Calculated c/a ratio, shortest interatomic distance and density for 12 crystals of three elements follow. Method: r2SCAN, program: the unnamed code. Mean atomic mass follows directly from composition and needs no calculation.

| crystal | c/a | shortest distance (Å) | density (g/cm³) | mean atomic mass (u) |
|---|---|---|---|---|
| LiAlH4 (I4_1/a) | 2.251 | 1.63 | 1.18 | 6.3 |
| LiNbO3 (R3c) | 2.703 | 1.88 | 4.64 | 29.6 |
| Ba2MgH6 (P-3m1) | 0.793 | 1.97 | 3.99 | 33.9 |
| HfSiO4 (I4_1/amd) | 0.907 | 1.62 | 6.95 | 45.1 |
| BaTiO3 (P4mm) | 1.035 | 1.82 | 5.97 | 46.6 |
| LiTaO3 (R3c) | 2.687 | 1.91 | 7.46 | 47.2 |
| RbBiF6 (R-3) | 1.011 | 2.01 | 5.07 | 51.1 |
| BiVO4 (I4_1/a) | 2.269 | 1.72 | 7.06 | 54.0 |
| CsLiBr2 (P4/nmm) | 1.917 | 2.49 | 3.72 | 74.9 |
| CdGeAs2 (chalcopyrite) | 1.889 | 2.45 | 5.50 | 83.7 |
| TlRhO2 (R-3m) | 5.995 | 2.06 | 10.21 | 84.8 |
| Ge2Sb2Te5 (P-3m1) | 4.129 | 2.98 | 6.14 | 114.1 |

A larger shortest interatomic distance generally goes with a higher mean atomic mass, though not in every case. Ba2MgH6 and BiVO4 break the pattern. Shortest interatomic distance: 1.97 Å for Ba2MgH6, 1.72 Å for BiVO4. Mean atomic mass: 33.9 u for Ba2MgH6, 54.0 u for BiVO4, so the mean atomic mass of Ba2MgH6 is lower. Averaged over the 6 crystals that contain oxygen, shortest interatomic distance is 1.83 Å. Over the remaining crystals it is 2.25 Å. At the top of the shortest interatomic distance range is Ge2Sb2Te5 with 2.98 Å. At the bottom is HfSiO4 with 1.62 Å.